## Films with (010) faces: electron affinity and ionisation energy

We begin with a table of 15 films with (010) faces and their electron affinity and ionisation energy. The values come from calculations with HSE06, carried out in VASP. Before these calculations, the structures had been relaxed with another method, PBEsol.

| crystal | crystal structure | film | electron affinity (eV) | ionisation energy (eV) |
|---|---|---|---|---|
| CaAgSb(010) | Pnma | 4.6 Å | 3.1 | 4.125 |
| Sn2Sb2Te4Se(010) | Cm | 12.2 Å | 4.0 | 4.479 |
| ScAlN2(010) | Pmmn | 10.9 Å | 2.3 | 4.630 |
| GeSnTeSe(010) | Cm | 10.4 Å | 3.9 | 4.764 |
| Ge5Te2Se2S(010) | Cm | 8.0 Å | 4.1 | 4.984 |
| In2IBr(010) | Amm2 | 11.6 Å | 3.4 | 5.148 |
| SnS(010) | Pnma | 6.0 Å | 4.1 | 5.190 |
| Sb4Te3Se3(010) | C2/m | 8.3 Å | 3.9 | 5.242 |
| In3As2P(010) | Imm2 | 19.2 Å | 4.0 | 5.281 |
| InTe(010) | C2/m | 8.9 Å | 4.2 | 5.293 |
| Mg5ZnO6(010) | Cmmm | 6.3 Å | 1.7 | 5.542 |
| CdHg2Te2Se(010) | – | 14 Å, Se at the surface | 4.6 | 5.637 |
| Al6As5P(010) | Cm | 6.0 Å | 4.9 | 5.886 |
| CrF2(010) | P2_1/c | 4.6 Å | 3.8 | 6.493 |
| Li2AgCl3(010) | Immm | 7.9 Å | 2.2 | 6.770 |

Among the crystals in the table, Al6As5P(010) has the largest electron affinity (4.9 eV), and Mg5ZnO6(010) has the smallest electron affinity (1.7 eV). No clear connection between the electron affinity and the ionisation energy can be seen among the crystals listed. On average, the electron affinity is 4.1 eV for the 6 crystals that contain tellurium and 3.3 eV for the rest.